Crystals that contain gallium: calculated mean nearest-neighbour distance, formation energy and Fermi velocity

The table below lists the calculated mean nearest-neighbour distance, formation energy and Fermi velocity of 9 crystals that contain gallium. All values were obtained with r2SCAN+rVV10 in VASP 6.6.1.

```
crystal  structure  mean nearest-neighbour distance (Å)  formation energy (eV/atom)  mean Fermi velocity (×10⁵ m/s)
GaAgO2      P4/mmm                                2.060                      -0.905                             1.5
GaInO2        P4mm                                2.022                      -1.224                             3.5
MnGa        P4/mmm                                2.657                      -0.243                             5.5
GaCuO2        P4mm                                1.977                      -0.915                             5.6
GaAuO2        P4mm                                2.121                      -0.371                             6.3
GaAlAs2     P4/mmm                                2.630                      -0.157                             6.7
GaBSbAs        R3m                                2.251                       0.235                             9.5
GaBAsN        P3m1                                2.073                      -0.333                            10.4
GaCu2       I4/mmm                                2.526                      -0.082                            11.3
```

The mean nearest-neighbour distance and the formation energy largely move together, so a larger mean nearest-neighbour distance mostly comes with a higher formation energy. Compare MnGa with GaBSbAs. The mean nearest-neighbour distance is larger for MnGa (2.657 Å against 2.251 Å), but the formation energy of MnGa is lower (-0.243 eV/atom against 0.235 eV/atom). Averaged over the 4 crystals that contain oxygen, the formation energy is -0.854 eV/atom, compared with -0.116 eV/atom for the remaining ones. Among these crystals, GaBSbAs has the highest formation energy at 0.235 eV/atom, while GaInO2 has the lowest at -1.224 eV/atom.